Computed ionisation energy, mean nearest-neighbour distance and minimum direct gap of films with (100) faces

The table below lists 11 films with (100) faces with their ionisation energy, mean nearest-neighbour distance and minimum direct gap, all calculated with LDA in VASP 6.6.1.

| crystal | crystal structure | film | ionisation energy (eV) | mean nearest-neighbour distance (Å) | minimum direct gap (eV) |
|---|---|---|---|---|---|
| HfSnO4(100) | Cmmm | 6.7 Å | 7.98 | 1.9872 | 1.87 |
| Ga2O3(100) | – | 12 Å, Ga at the surface | 7.31 | 1.8508 | 2.38 |
| TaNbO5(100) | Pmn2_1 | 7.6 Å | 6.76 | 1.8682 | 2.86 |
| Li2HfO3(100) | C2/m | 4.7 Å | 6.11 | 2.0617 | 4.60 |
| Zn4CdSe5(100) | I-4m2 | 8.0 Å | 5.76 | 2.3965 | 1.61 |
| NaAg2SbS4(100) | I-42m | 12.1 Å | 5.63 | 2.4059 | 1.07 |
| Ag2Se(100) | Cmcm | 9.0 Å | 5.61 | 2.5472 | 0.71 |
| LaLuO3(100) | Pnma | 5.9 Å | 5.53 | 2.1239 | 3.14 |
| Ag2HgSiTe4(100) | I-42m | 9.3 Å | 5.34 | 2.5801 | 0.60 |
| In3AsP2(100) | Imm2 | 8.3 Å | 5.28 | 2.5209 | 1.09 |
| Ga3SbAsP(100) | Imm2 | 8.1 Å | 4.81 | 2.4065 | 0.59 |

Broadly speaking, the crystals whose ionisation energy is higher are the ones whose mean nearest-neighbour distance is smaller. The trend does not hold for NaAg2SbS4(100) and LaLuO3(100). The ionisation energy is 5.63 eV for NaAg2SbS4(100) and 5.53 eV for LaLuO3(100), while the mean nearest-neighbour distance is 2.4059 Å for NaAg2SbS4(100), which is larger than the 2.1239 Å of LaLuO3(100).

Ag2Se(100) is another exception: its ionisation energy is higher than that of Ga3SbAsP(100) (5.61 eV against 4.81 eV), yet its mean nearest-neighbour distance is larger (2.5472 Å against 2.4065 Å). The mean nearest-neighbour distance is largest for Ag2HgSiTe4(100) (2.5801 Å) and smallest for Ga2O3(100) (1.8508 Å).